## Substitution energy and distance to the site's neighbours of point defects in crystals that contain tin

The table below lists the substitution energy and distance to the site's neighbours of 6 point defects in crystals that contain tin, calculated with SevenNet-l3i5 in SevenNet.

```
crystal     crystal structure                      defect  substitution energy (eV)  mean distance to neighbours (Å)
Au5Sn                     R32  Pd-doped, cell of 24 atoms                       0.0                             2.95
ZnSnP2                  P-4m2  Te-doped, cell of 32 atoms                      -0.1                             2.78
CdCu2SnTe4              I-42m  Zn-doped, cell of 32 atoms                      -0.6                             2.70
Si2Sn                      Cm  In-doped, cell of 36 atoms                       0.1                             2.67
GeSn3O8                  Immm   P-doped, cell of 24 atoms                       5.1                             2.31
MgSn2PbO6                  R3   N-doped, cell of 30 atoms                       3.8                             2.12
```

In terms of distance to the site's neighbours, Pd-doped Au5Sn comes out on top with 2.95 Å, and N-doped MgSn2PbO6 at the bottom with 2.12 Å. Substitution energy and distance to the site's neighbours run roughly against each other: the crystals with a higher substitution energy mostly have a smaller distance to the site's neighbours. A counterexample is given by Pd-doped Au5Sn and Zn-doped CdCu2SnTe4. Although Pd-doped Au5Sn has the higher substitution energy (0.0 eV against -0.6 eV), a larger distance to the site's neighbours is obtained for it (2.95 Å against 2.70 Å).

All defects are taken as neutral, with energies given relative to the pure elements as the source and sink of atoms.